# Crystals that contain fluorine: band gaps

We consider 10 crystals that contain fluorine. Their band gaps, given in the table, are results of r2SCAN calculations carried out in GPAW. The mean atomic mass requires no calculation of the kind described above, since it is fixed by the formula.

| crystal | band gap (eV) | mean atomic mass (u) |
|---|---|---|
| Cd2NF (P-3m1) | 0.00 | 64.5 |
| Tl2SnPbF6 (P4/mmm) | 0.93 | 84.9 |
| RbFeF4 (P4/mmm) | 2.41 | 36.2 |
| Cs2PdF6 (Fm-3m) | 2.76 | 54.0 |
| MnClF (half-Heusler) | 3.46 | 36.5 |
| TiTl2F6 (P-3m1) | 3.99 | 63.4 |
| CsGeF3 (R3c) | 4.73 | 52.5 |
| Mg3CdF8 (P2/m) | 5.58 | 28.1 |
| ScF3 (P-3m1) | 6.34 | 25.5 |
| Rb2KAlF6 (Fm-3m) | 7.63 | 35.1 |

The largest band gap in the table belongs to Rb2KAlF6 (7.63 eV), the smallest to Cd2NF (0.00 eV). A higher mean atomic mass is generally accompanied by a smaller band gap in this table. The tendency does not hold in every case. Compare TiTl2F6 and RbFeF4: the former has the higher mean atomic mass (63.4 u against 36.2 u), but its band gap is larger (3.99 eV against 2.41 eV). The crystals Cd2NF and TiTl2F6 have nearly the same mean atomic mass (64.5 u and 63.4 u) but clearly different band gaps (0.00 eV and 3.99 eV).